We ran PBEsol calculations in Quantum ESPRESSO on 10 crystals that contain arsenic, and the table shows the resulting density, Poisson's ratio and Debye temperature. Note on the columns: the mean atomic mass follows from the formula alone and does not depend on the calculations.

```
crystal,density (g/cm³),Poisson's ratio,elastic Debye temperature (K),mean atomic mass (u)
Al2AsP (P3m1),3.07,0.28,435.85,39.96
Al4As3P (Amm2),3.39,0.27,410.26,45.46
LiBeAs (P4/nmm),3.56,0.23,439.09,30.29
Sr2CaAsBr3 (P4/mmm),3.91,0.24,242.13,75.71
B5As2P3 (R3m),3.98,0.14,858.01,29.68
In3As2P (I-4m2),5.34,0.30,252.55,87.55
AlIn2As3 (P-3m1),6.31,0.35,240.64,80.23
InAs (rock salt),6.98,0.32,240.37,94.87
NiAs (NiAs type),7.95,0.35,356.97,66.81
NbAs (WC type),8.11,0.25,464.14,83.91
```

The Debye temperature and the Poisson's ratio broadly move in opposite directions here, with a higher Debye temperature typically paired with a lower Poisson's ratio. Al2AsP and Sr2CaAsBr3 break the pattern: Al2AsP has the higher Debye temperature of the two (435.85 K versus 242.13 K), and still its Poisson's ratio (0.28) is higher than that of Sr2CaAsBr3 (0.24). Splitting the table helps here: the 3 crystals that contain indium reach a mean Poisson's ratio of 0.32, and the remaining ones 0.25.